I calculated the formation energy and band gap of 18 crystals of space group R-3 with PBE, running CP2K, and set out the values in the table below.

| crystal | formation energy (eV/atom) | band gap (eV) |
|---|---|---|
| Y6WO12 | −3.39 | 3.2 |
| La2YGaO6 | −2.98 | 4.5 |
| La2HfPbO6 | −2.90 | 2.6 |
| La2AlFeO6 | −2.80 | 0.9 |
| La2GaInO6 | −2.49 | 2.9 |
| Hf2ZnHgO6 | −2.43 | 1.8 |
| TaNbAg2O6 | −1.94 | 1.5 |
| AlGaBi2O6 | −1.61 | 2.4 |
| ScNbS3 | −1.48 | 0.0 |
| ScNbSe3 | −1.21 | 0.0 |
| ScNbTe3 | −0.87 | 0.0 |
| CaLi3MnP3 | −0.66 | 0.5 |
| CaLi3MnAs3 | −0.58 | 0.3 |
| SnPb6Se7 | −0.55 | 0.3 |
| V3CrTe6 | −0.34 | 0.0 |
| VCr3Te6 | −0.33 | 0.0 |
| VCrTe3 | −0.30 | 0.0 |
| Ta3Nb3Sb2 | −0.15 | 0.0 |

The mean band gap is 3.3 eV for the 3 crystals that contain gallium and 0.7 eV for all the others. By and large, band gap and formation energy run against each other in this table. I note an exception in SnPb6Se7 and ScNbS3. Although SnPb6Se7 has a larger band gap (0.3 eV) than ScNbS3 (0.0 eV), its formation energy of −0.55 eV/atom is higher than the −1.48 eV/atom found for ScNbS3. AlGaBi2O6 and La2AlFeO6 also run against the tendency: the band gap is 2.4 eV for AlGaBi2O6 and 0.9 eV for La2AlFeO6, yet the formation energy is −1.61 eV/atom for AlGaBi2O6 and −2.80 eV/atom for La2AlFeO6, so the formation energy of AlGaBi2O6 is higher.